I ran PET-OMAD-S calculations in UPET for 15 crystals of space group Immm. The table gives their volume per atom, transverse speed of sound and shear modulus.

| crystal | volume per atom (Å³) | transverse speed of sound (km/s) | shear modulus (GPa) |
|---|---|---|---|
| Ti2VC3 | 9.47 | 5.42 | 156.8 |
| Ca2MgPd2 | 22.04 | 2.33 | 25.9 |
| WGe3O8 | 10.12 | 4.03 | 117.8 |
| WSi3O8 | 8.78 | 5.07 | 160.5 |
| FeW2B2 | 10.12 | 3.58 | 187.3 |
| SnPb4S5 | 25.30 | 1.87 | 25.3 |
| HfVB4 | 8.78 | 5.08 | 221.8 |
| Ag5Br2Cl3 | 21.25 | 1.18 | 8.8 |
| Hf2TaC3 | 11.73 | 3.57 | 172.5 |
| HfTa6C7 | 11.09 | 3.32 | 158.7 |
| WSn3O8 | 12.30 | 3.15 | 74.7 |
| Sc4AlN5 | 10.62 | 6.06 | 159.2 |
| ScTi2N3 | 9.80 | 5.79 | 172.8 |
| YIn2N3 | 13.17 | 3.45 | 90.3 |
| Si3SnO8 | 8.93 | 5.38 | 148.6 |

The shear modulus ranges from 8.8 GPa for Ag5Br2Cl3 to 221.8 GPa for HfVB4. Crystals with a larger volume per atom mostly have a lower shear modulus. It is a tendency, not a strict rule. Hf2TaC3 and Si3SnO8 go against this. Hf2TaC3 has the larger volume per atom, 11.73 Å³ against 8.93 Å³. Yet its shear modulus is higher, 172.5 GPa against 148.6 GPa.